Collected below are the substitution energy and change in volume per atom of 7 point defects in crystals that contain silicon, obtained from PET-OMat-S calculations carried out with UPET 0.3.1.

\begin{tabular}{lrrrr}
\hline
crystal & crystal structure & defect & substitution energy (eV) & change in volume (\%) \\
\hline
Si4Ge & Imma & Bi-doped, cell of 30 atoms & 1.635 & 2.314 \\
SiSn & R3m & Al-doped, cell of 30 atoms & 0.098 & -1.252 \\
RuWSi & P-62m & Al-doped, cell of 27 atoms & 0.983 & 0.558 \\
Li2MgSi & P-43m & P-doped, cell of 32 atoms & -0.741 & -0.453 \\
Si2GeC & P-4m2 & P-doped, cell of 32 atoms & -0.649 & -0.930 \\
MgZnSiO4 & Imma & In-doped, cell of 56 atoms & 3.537 & 2.501 \\
Ti3TaSi8 & C222 & Hf-doped, cell of 24 atoms & 0.434 & 1.933 \\
\hline
\end{tabular}

The change in volume per atom ranges from -1.252 % for Al-doped SiSn to 2.501 % for In-doped MgZnSiO4. Crystals with a higher substitution energy tend to have a larger change in volume per atom as well. Counter to this trend, the substitution energy of Al-doped SiSn (0.098 eV) is higher than that of P-doped Li2MgSi (-0.741 eV), and yet the change in volume per atom of Al-doped SiSn (-1.252 %) is smaller than that of P-doped Li2MgSi (-0.453 %).

The defects are neutral, and their energies refer to atoms exchanged with the pure elements.